## Calculated minimum direct gap and volume per atom for crystals of two elements

For 15 crystals of two elements, the minimum direct gap and volume per atom were calculated at the HSE06+D3(BJ) level using the unnamed plane-wave code. The results are collected in the following table.

```
crystal  structure  minimum direct gap (eV)  volume per atom (Å³)
SiO2     CdI2 type                    8.906                   9.1
ZrO2          R-3m                    5.794                  13.0
GeO2     CdI2 type                    5.508                  10.6
SO2           Aea2                    5.035                  18.1
SnF4          C2/c                    5.029                  11.1
V2O5        P2_1/m                    3.344                  11.1
HC2         P2_1/c                    3.195                   9.5
NiO2        P6_3mc                    2.926                   9.7
SiS2     CdI2 type                    2.894                  17.2
SnS2          R-3m                    2.534                  21.8
In2O3       Cmc2_1                    2.430                  12.1
In2S3       Cmc2_1                    2.409                  22.9
ZrS3        P2_1/m                    2.025                  19.8
SnS2      P6_3/mmc                    1.050                  21.6
PdSe2        Fd-3m                    0.939                  21.6
```

The volume per atom is largest for In2S3 and smallest for SiO2, at 22.9 Å³ and 9.1 Å³ respectively. As a rule, though not without exception, a crystal with a larger volume per atom has a smaller minimum direct gap.

The trend does not hold for every pair. ZrO2 has the larger volume per atom (13.0 Å³ against 9.5 Å³), yet its minimum direct gap is larger than that of HC2 (5.794 eV against 3.195 eV). The mean volume per atom is 20.2 Å³ over the 6 crystals that contain sulfur and 12.0 Å³ over the rest.